The table below lists static permittivity and birefringence for 9 crystals of two elements, all calculated with r2SCAN+D3(BJ) in the unnamed plane-wave code.

| crystal | structure | static relative permittivity | birefringence, extraordinary less ordinary index |
|---|---|---|---|
| ZnSe | zinc blende | 9.26 | 0.00 |
| GeSe2 | I-42d | 9.71 | 0.08 |
| SrO | NiAs type | 13.02 | 0.04 |
| GeO2 | rutile | 12.60 | 0.08 |
| ZnS | P6_3mc | 8.31 | 0.01 |
| GeO2 | P3_121 | 5.98 | 0.03 |
| BeO | P4_2/mnm | 6.67 | −0.01 |
| TiO2 | P4_2/mnm | 317.02 | 0.22 |
| BAs | zinc blende | 9.35 | 0.00 |

In most cases, a crystal whose static permittivity is higher also has a higher birefringence. ZnSe runs against this tendency: its static permittivity of 9.26 is higher than that of GeO2 (P3_121) (5.98), yet its birefringence, 0.00, is lower than the 0.03 of GeO2 (P3_121).